Computed elastic constant C44, Young's modulus and Debye temperature of crystals of three elements

Below are elastic constant C44, Young's modulus and Debye temperature of 15 crystals of three elements. They come from PET-MAD-S 1.6 calculations run in UPET.

```
crystal,structure,C44 (GPa),Young's modulus (GPa),elastic Debye temperature (K)
GaBP2,P-4m2,103.8,206,623.9
ScGa5N6,P3m1,57.6,214,560.8
ZrHf4N5,R-3m,177.3,328,472.9
Mg3ZnSe4,R-3m,34.9,94,342.3
Zr2AlSb3,P-4m2,44.1,128,315.7
In2AsP,P3m1,23.0,72,257.0
CaAg2S2,P-3m1,23.1,58,250.6
Ca4InBi,P4mm,21.4,42,210.2
BaHfZn2,P4/mmm,27.6,65,207.1
CsHgF3,cubic perovskite,14.5,48,203.3
In2SbN,P-4m2,25.1,53,202.2
In4Sb3As,P-43m,27.8,53,197.6
CaWSe4,I4_1/a,12.2,37,177.6
Cd2HgSe3,P3m1,12.3,39,164.3
ScZn3B,Pm-3m,8.8,21,155.7
```

Where the elastic constant C44 is higher, the Young's modulus is usually higher too. The tendency does not hold for In4Sb3As and In2AsP. In4Sb3As has a higher elastic constant C44 (27.8 GPa vs. 23.0 GPa). Its Young's modulus is nonetheless lower (53 GPa vs. 72 GPa).